**Computed elastic constant C12 and longitudinal speed of sound of crystals that contain antimony**

This page collects the elastic constant C12 and longitudinal speed of sound of 12 crystals that contain antimony, as calculated with SevenNet-l3i5 in SevenNet.

```
crystal,C12 (GPa),longitudinal speed of sound (km/s)
ScSbO4 (I-4),5.20,3.7
GaSb (zinc blende),16.15,2.9
In2SbAs (P-4m2),25.15,3.4
SrCa2Sb2 (P-3m1),29.98,3.6
TaNb3Zn2Ge4Sb2 (I4mm),69.88,4.8
Th5Sb3 (P6_3/mcm),70.82,3.1
VNiSb (half-Heusler),86.83,4.9
Cu6SnSb (P4/mmm),97.62,4.0
CoNiSbAs (P3m1),108.43,4.6
MgSb2O6 (P4_2/mnm),129.52,7.0
Ni9Sn2Sb (I4/mmm),140.19,5.0
Ru3Sb (Cu3Au type),230.27,5.2
```

Crystals with a higher longitudinal speed of sound mostly show a higher elastic constant C12 as well, with some exceptions. This does not hold for ScSbO4 and Th5Sb3. The longitudinal speed of sound of ScSbO4 is higher (3.7 km/s against 3.1 km/s), but its elastic constant C12 of 5.20 GPa is lower than the 70.82 GPa of Th5Sb3. The longitudinal speed of sound is highest for MgSb2O6 and lowest for GaSb, at 7.0 km/s and 2.9 km/s respectively.